### Work function and density of states near the Fermi level in a set of films with (10-10) faces

Below are the work function and density of states near the Fermi level of 9 films with (10-10) faces. They were calculated with LDA. The program was GPAW. All structures had already been relaxed with PBE. This is a different method from the one used for the values.

```
crystal         crystal structure                     film  work function (eV)  DOS within 0.2 eV of the Fermi level (states/eV per atom)
TaN(10-10)                  P-62m                   15.1 Å                 4.3                                                      0.381
Al3Cu2(10-10)               P-3m1                    7.2 Å                 4.6                                                      0.411
TaNb2N3(10-10)                  –   8 Å, Ta at the surface                 4.2                                                      0.479
NbN(10-10)                      –   8 Å, Nb at the surface                 3.9                                                      0.484
Na2LiSn(10-10)           P6_3/mmc                   13.0 Å                 3.2                                                      0.549
Nb2C(10-10)                     –  11 Å, Nb at the surface                 3.6                                                      0.720
VMoAs2(10-10)               P-3m1                   11.4 Å                 4.9                                                      0.798
Ta2N(10-10)             CdI2 type                    5.4 Å                 4.2                                                      0.988
ReMo(10-10)                  R-3m                    6.4 Å                 4.7                                                      1.175
```

VMoAs2(10-10) has the largest work function in the table, at 4.9 eV. Na2LiSn(10-10) has the smallest, at 3.2 eV. Sorting these crystals by work function gives no clear pattern in the density of states near the Fermi level.